### Bulk modulus and elastic constant C33 across crystals of space group P4/nmm

This table holds calculated values of bulk modulus and elastic constant C33 for 6 crystals of space group P4/nmm. The calculations used PBEsol and were run in VASP.

```
crystal  bulk modulus (GPa)  C33 (GPa)
Cu2Sb                 109.8     191.69
LiAlSi                 46.4      82.18
SrHBr                  38.2      45.16
GdBrO                  31.4      15.43
CsLiS                  22.5      26.50
SrIF                   19.6      13.92
```

Of all entries, Cu2Sb has the highest bulk modulus, 109.8 GPa, and SrIF the lowest, 19.6 GPa. In most pairs of crystals, the one with the higher bulk modulus also has the higher elastic constant C33. Compare GdBrO and CsLiS: the bulk modulus is 31.4 GPa for GdBrO and 22.5 GPa for CsLiS, while the elastic constant C33 is 15.43 GPa and 26.50 GPa. Against the tendency, the elastic constant C33 of GdBrO is lower.